Results for crystals of space group P-6m2: elastic constant C33, lattice parameter a and elastic constant C44

Calculations with r2SCAN+D4 in the unnamed code give the elastic constant C33, lattice parameter a and elastic constant C44 of 6 crystals of space group P-6m2. The table collects the results.

```
crystal,C33 (GPa),a (Å),C44 (GPa)
GaInCu2O4,438,3.12,23.4
Al2SeS,31,3.65,7.4
Ga2SeS,33,3.67,8.7
Al2TeSe,28,3.92,6.8
Ga2TeSe,29,3.92,7.9
In2SeS,30,3.95,8.3
```

The elastic constant C44 reaches its maximum for GaInCu2O4 and its minimum for Al2TeSe. The two values are 23.4 GPa and 6.8 GPa. On the whole, the elastic constant C33 is higher where the elastic constant C44 is higher. This is a tendency, not a law. Compare Ga2TeSe and Al2SeS. The elastic constant C44 of Ga2TeSe is higher, at 7.9 GPa against 7.4 GPa. Yet its elastic constant C33 is lower: 29 GPa against 31 GPa.